Volume per atom, formation energy and density of selected crystals that contain tantalum

Calculation setup: HSE06, code unnamed. The table gives volume per atom, formation energy and density for 14 crystals that contain tantalum.

\begin{tabular}{lrrr}
\hline
crystal & volume per atom (Å³) & formation energy (eV/atom) & density (g/cm³) \\
\hline
TaSiC2 (P-4m2) & 12.283 & 0.1993 & 7.9 \\
TaMo3CN3 (P3m1) & 12.136 & -0.0886 & 8.9 \\
TaMo (CsCl type) & 16.506 & -0.2093 & 13.9 \\
TaNb3CN3 (P3m1) & 13.104 & -0.5920 & 8.1 \\
TaMoN2 (P-6m2) & 10.289 & -0.7141 & 12.3 \\
TaPt (P4/nmm) & 16.630 & -0.7849 & 18.8 \\
Ta5NbN6 (P-62m) & 10.488 & -1.2148 & 14.3 \\
TaNbN2 (Amm2) & 10.475 & -1.2403 & 12.0 \\
TaNb5N6 (P-62m) & 10.457 & -1.2594 & 9.7 \\
Ti3TaCN3 (P-6m2) & 11.509 & -1.3095 & 6.8 \\
K2TaNbO6 (R3m) & 12.809 & -2.6648 & 5.8 \\
Li2TaNbO6 (R3) & 10.511 & -2.7295 & 6.1 \\
SrTaO3 (I4/mcm) & 13.028 & -2.9049 & 8.1 \\
Ba3TiTa2O9 (P-3m1) & 13.329 & -3.0604 & 8.0 \\
\hline
\end{tabular}

I see no consistent connection between volume per atom and formation energy in these data. The volume per atom of TaPt is the largest in the set (16.630 Å³), and that of TaMoN2 is the smallest (10.289 Å³). The 7 crystals that contain nitrogen have a mean volume per atom of 11.208 Å³, the rest a mean of 13.585 Å³.